In the table, 9 indium-doped crystals appear with their maximum gap near the Fermi level and substitution energy. Each value was calculated with PBE+D3(BJ) in GPAW 26.7.0.

```
crystal  crystal structure                                                                defect  max. gap near the Fermi level (eV)  substitution energy (eV)
CdCl2                 R-3m                                            In-doped, cell of 36 atoms                                 2.4                      0.96
GaS                   R-3m                                            In-doped, cell of 28 atoms                                 1.4                      0.34
MgZnO2                Pmma                                            In-doped, cell of 32 atoms                                 1.3                      1.35
Ga2SeS               P-6m2                                            In-doped, cell of 32 atoms                                 1.0                      0.38
PtSnS4                P3m1                                            In-doped, cell of 36 atoms                                 0.7                      0.69
W2SeS3                P3m1                                            In-doped, cell of 24 atoms                                 0.4                      5.01
Mo4SeS7               P3m1                                            In-doped, cell of 48 atoms                                 0.4                      5.30
HfSe2            CdI2 type  In-doped, −1.5% biaxial strain in the (0001) plane, cell of 27 atoms                                 0.3                      3.56
WMo3S8                Pmm2                                            In-doped, cell of 24 atoms                                 0.2                      5.54
```

The table showed a tendency for the maximum gap near the Fermi level to be smaller in crystals whose substitution energy was higher. Comparing In-doped CdCl2 with In-doped Ga2SeS gave a counterexample. The substitution energy of In-doped CdCl2, 0.96 eV, was higher than that of In-doped Ga2SeS, 0.38 eV, whereas its maximum gap near the Fermi level, 2.4 eV, was larger than the 1.0 eV found for In-doped Ga2SeS. The largest maximum gap near the Fermi level in the table belonged to In-doped CdCl2, at 2.4 eV, while In-doped WMo3S8 had the smallest maximum gap near the Fermi level, at 0.2 eV. Averaged over the 4 crystals that contain selenium, the maximum gap near the Fermi level was 0.5 eV. The remaining crystals averaged 1.2 eV.

The defects were neutral, and their energies were for atoms exchanged with the pure elements.